# Worked example: densities of states near the Fermi level of crystals of four elements

Let us work through a set of 8 crystals of four elements. Their densities of states near the Fermi level were calculated with VASP at the r2SCAN level and are listed below. A relaxation with PBE provided the crystal structures for these calculations. Unlike the other columns, the mean atomic mass was not calculated with the method above but worked out from the formula.

```
crystal             DOS within 0.2 eV of the Fermi level (states/eV per atom)  mean atomic mass (u)
TaVMoSi6 (P2)                                                            0.37                 55.15
CoIrRuSi6 (P3m1)                                                         0.33                 57.86
Al2Mo2CN3 (P3m1)                                                         0.31                 37.49
CoPt3Si3Ge (Pm)                                                          0.28                100.13
Li4Au2GePb (R3m)                                                         0.25                 87.69
Al3SbAsP3 (Pmm2)                                                         0.19                 46.32
YSc2Al2P5 (R3m)                                                          0.11                 38.77
TiZnBi2O6 (P4/mmm)                                                       0.05                 62.72
```

The density of states near the Fermi level and the mean atomic mass do not seem to follow each other here in any clear way. The mean density of states near the Fermi level is 0.33 states/eV per atom for the 3 crystals that contain silicon and 0.18 states/eV per atom for those that do not. If we sort by density of states near the Fermi level, TaVMoSi6 comes out on top with 0.37 states/eV per atom and TiZnBi2O6 ends up last with 0.05 states/eV per atom.